The table holds calculated maximum shift of a host atom and outward shift of the neighbours. It covers 11 point defects in crystals that contain oxygen. The method is CHGNet 0.3.0, and the program is the chgnet package.

| crystal | crystal structure | defect | max. shift of a host atom (Å) | mean outward shift of neighbours (Å) |
|---|---|---|---|---|
| AlFeBi2O6 | R3 | Fe-on-Al antisite, cell of 40 atoms | 0.09 | 0.07 |
| NiWO4 | P2/c | W-on-Ni antisite, cell of 24 atoms | 0.10 | 0.00 |
| ScTaSi2O8 | I-4m2 | Sc-on-Ta antisite, cell of 48 atoms | 0.11 | 0.09 |
| AlFe2BiO6 | R3 | Al-on-Fe antisite (site 1 of 2), cell of 40 atoms | 0.17 | -0.11 |
| MgZnW2O8 | P2 | Zn-on-W antisite (site 1 of 2), cell of 24 atoms | 0.18 | 0.10 |
| MgCdO2 | P3m1 | Mg-on-Cd antisite, cell of 36 atoms | 0.20 | -0.19 |
| Si2GeSnO8 | Cmmm | Si vacancy, cell of 23 atoms | 0.23 | 0.11 |
| Sr2ZnMoO6 | I4/m | Sr vacancy, cell of 29 atoms | 0.24 | 0.06 |
| Zn2Co3O8 | P6_3mc | Co vacancy, cell of 25 atoms | 0.27 | 0.15 |
| NaAlSi2O6 | C2/c | Al vacancy, cell of 39 atoms | 0.27 | 0.14 |
| YAl3O6 | C2/m | Al vacancy (6-fold site), cell of 29 atoms | 0.42 | 0.24 |

- The outward shift of the neighbours ranges from -0.19 Å for the Mg-on-Cd antisite in MgCdO2 to 0.24 Å for the Al vacancy in YAl3O6.
- A larger maximum shift of a host atom tends to go with a larger outward shift of the neighbours.
- Compare the Mg-on-Cd antisite in MgCdO2 with the Fe-on-Al antisite in AlFeBi2O6. The maximum shift of a host atom of the Mg-on-Cd antisite in MgCdO2, 0.20 Å, is larger than the 0.09 Å of the Fe-on-Al antisite in AlFeBi2O6. The outward shift of the neighbours of the Mg-on-Cd antisite in MgCdO2, -0.19 Å, is smaller than the 0.07 Å of the Fe-on-Al antisite in AlFeBi2O6. This goes against the tendency.